Below are the change in volume per atom, distance to the site's neighbours and substitution energy for 7 potassium-doped crystals. All values are my own calculations, done with SevenNet-l3i5 in SevenNet.

| crystal | crystal structure | defect | change in volume (%) | mean distance to neighbours (Å) | substitution energy (eV) |
|---|---|---|---|---|---|
| BaTiO3 | R3m | K-doped, −1% biaxial strain in the (0001) plane, cell of 35 atoms | -0.3 | 2.8854 | 3.8 |
| Ba2TiNbO6 | P4/mmm | K-doped, cell of 30 atoms | 0.0 | 2.9181 | 1.4 |
| Rb | bcc | K-doped, cell of 32 atoms | 0.4 | 4.9646 | 0.0 |
| CaSnO3 | cubic perovskite | K-doped, cell of 40 atoms | 0.5 | 3.0177 | 2.7 |
| Sr2HfTiO6 | I4/m | K-doped, cell of 30 atoms | 0.8 | 2.9073 | 4.0 |
| SrGa2 | P6/mmm | K-doped, cell of 24 atoms | 1.1 | 3.5353 | 1.3 |
| BaH2 | fluorite | K-doped, cell of 48 atoms | 2.2 | 2.9456 | 1.7 |

The distance to the site's neighbours ranges from 2.8854 Å for K-doped BaTiO3 to 4.9646 Å for K-doped Rb. On the whole, the substitution energy is lower where the distance to the site's neighbours is larger. One pair that does not fit is K-doped CaSnO3 (distance to the site's neighbours 3.0177 Å, substitution energy 2.7 eV) and K-doped Ba2TiNbO6 (distance to the site's neighbours 2.9181 Å, substitution energy 1.4 eV). The distance to the site's neighbours of K-doped CaSnO3 is larger, and still its substitution energy is higher. Averaged over the 4 crystals that contain oxygen, the distance to the site's neighbours is 2.9321 Å. For the rest it is 3.8152 Å. K-doped BaTiO3 and K-doped Ba2TiNbO6 have nearly the same distance to the site's neighbours (2.8854 Å and 2.9181 Å) but clearly different substitution energies: 3.8 eV and 1.4 eV.